Listed here are 15 crystals that contain platinum with their maximum instantaneous d-shell moment and maximum lasting d-shell moment. The values were calculated with PBEsol+DMFT, using w2dynamics. Before these calculations, the structures were relaxed with r2SCAN. DMFT describes the paramagnet at 600 K. The mean atomic mass is not a calculated result but follows directly from the formula.

```
crystal,max. instantaneous moment of a d shell (μB),max. lasting moment of a d shell (μB),mean atomic mass (u)
PdPt3 (Cmmm),0.8,0.1,172.9
Co2NiPt12 (I4/m),1.9,1.7,167.8
CoPt3 (Cu3Au type),2.0,1.8,161.0
PtRh (P4/nmm),1.3,0.2,149.0
Ni2Pt2W (C2/m),1.0,0.1,138.3
Pd3Pt (Cu3Au type),0.7,0.1,128.6
FeNiPt2 (P4/mmm),3.0,2.8,126.2
NbPt2Mo5 (P-4m2),1.8,0.2,120.4
NbGaPt (half-Heusler),1.7,0.0,119.2
PdPt3Si4 (Pm),0.8,0.0,100.5
GaFe2Pt (F-43m),2.8,2.6,94.1
TiPtSi (half-Heusler),1.6,0.0,90.3
Al2NiPt (Heusler),0.9,0.1,76.9
Co2Ni5Pt (I4/mmm),1.8,1.4,75.8
Zn2PdPtO4 (R-3m),0.8,0.1,62.0
```

Crystals with a larger maximum lasting d-shell moment tend to have a larger maximum instantaneous d-shell moment as well, although the relation is not strict. The tendency does not hold for PdPt3 and NbGaPt. With a maximum lasting d-shell moment of 0.1 μB, PdPt3 exceeds NbGaPt (0.0 μB), while its maximum instantaneous d-shell moment of 0.8 μB is smaller than the 1.7 μB of NbGaPt. The maximum instantaneous d-shell moment is largest for FeNiPt2 and smallest for Pd3Pt, the two values being 3.0 μB and 0.7 μB.